For 12 crystals of space group P-3m1 that contain selenium, the Poisson's ratio and Young's modulus were calculated with PBE+D3(BJ) using the unnamed code, and the results are collected in the table below.

```
crystal   Poisson's ratio  Young's modulus (GPa)
V2Se3S              0.262                     70
WSeS                0.197                    111
In2SeS              0.274                     39
Al2SeS2             0.266                     52
ZrHf3Se8            0.204                     65
Ga4Te3Se            0.241                     42
Hf3Se2S4            0.209                     65
W2Se3S              0.193                    109
ZrTiSe4             0.209                     67
Zr3HfSe8            0.205                     65
Sc2SeS2             0.417                     14
Mo2TeSe3            0.199                     97
```

The highest Young's modulus in the table belongs to WSeS, at 111 GPa, and the lowest to Sc2SeS2, at 14 GPa. On the whole, the Young's modulus tends to fall as the Poisson's ratio rises. For V2Se3S and ZrHf3Se8 the pattern is reversed: V2Se3S has the higher Poisson's ratio (0.262 vs 0.204) but the higher Young's modulus (70 GPa vs 65 GPa).